Computed mean nearest-neighbour distance, ionisation energy and electron affinity for a set of films that contain tin

This table summarises the mean nearest-neighbour distance, ionisation energy and electron affinity of 12 films that contain tin. Each value comes from a PBEsol calculation run in VASP.

| crystal | crystal structure | film | mean nearest-neighbour distance (Å) | ionisation energy (eV) | electron affinity (eV) |
|---|---|---|---|---|---|
| MgSnCS(11-20) | R3m | 5.7 Å | 2.0761 | 3.5 | 3.4 |
| Hf3Sn3S4O8(010) | – | 7 Å, S at the surface | 2.1117 | 6.7 | 5.4 |
| CdSnAs2(110) | I-42d | 8.6 Å | 2.5985 | 4.9 | 4.3 |
| Zn5Cd3Sn2O10(11-20) | – | 8 Å, Sn at the surface | 1.9860 | 5.4 | 4.1 |
| Mg6SiSn2(001) | Immm | 14.0 Å | 2.7826 | 3.9 | 3.8 |
| Sn2PbTe3(001) | – | 10 Å, Sn at the surface | 3.0868 | 4.3 | 4.0 |
| Sn2SeS(110) | – | 8 Å, S at the surface | 2.7102 | 4.5 | 3.9 |
| BaSrTiSnO6(100) | I-4 | 5.7 Å | 2.0183 | 5.1 | 2.2 |
| Mg3ZnSnO5(100) | – | 9 Å, Sn at the surface | 2.0198 | 5.2 | 4.5 |
| Sn2TeSe(11-20) | R-3m | 4.3 Å | 2.7942 | 4.8 | 3.8 |
| PbSnS2(110) | P4/mmm | 11.7 Å | 2.6333 | 4.2 | 3.3 |
| MgSnN2(11-20) | R3m | 3.4 Å | 1.9508 | 5.4 | 4.2 |

Hf3Sn3S4O8(010) tops the table for electron affinity with 5.4 eV, while BaSrTiSnO6(100) comes last with 2.2 eV. Crystals with a larger electron affinity generally have a higher ionisation energy as well, although the trend is not without exceptions. Sn2PbTe3(001) and BaSrTiSnO6(100) go against this tendency. Sn2PbTe3(001) has the larger electron affinity (4.0 eV against 2.2 eV), yet its ionisation energy is lower (4.3 eV against 5.1 eV).